Calculations with PBEsol in VASP 6.6.1 provided the work function, surface energy and mean nearest-neighbour distance of the 7 films with (10-10) faces that contain sulfur collected in the following table.

```
crystal          crystal structure    film  work function (eV)  surface energy (J/m²)  mean nearest-neighbour distance (Å)
CoNiS2(10-10)                P-3m1  11.6 Å                 5.3                   0.63                                2.228
MnCoS2(10-10)                P-3m1   8.5 Å                 5.1                   0.67                                2.228
NiS(10-10)               NiAs type   5.9 Å                 5.4                   0.53                                2.272
TiS(10-10)               NiAs type   8.3 Å                 3.9                   1.35                                2.377
HgS(10-10)                  P6_3mc  10.8 Å                 5.1                   0.34                                2.441
Hf3Sb2S3(10-10)              P-62m  18.7 Å                 4.4                   1.29                                2.546
BaTaS3(10-10)             P6_3/mmc   5.9 Å                 2.9                   0.30                                2.602
```

The work function ranges from 2.9 eV for BaTaS3(10-10) to 5.4 eV for NiS(10-10). A larger work function is, for the most part, accompanied by a smaller mean nearest-neighbour distance. One deviation concerns NiS(10-10) and MnCoS2(10-10). The work function is larger for NiS(10-10), at 5.4 eV against 5.1 eV, but the mean nearest-neighbour distance of NiS(10-10), 2.272 Å, is larger than that of MnCoS2(10-10), 2.228 Å.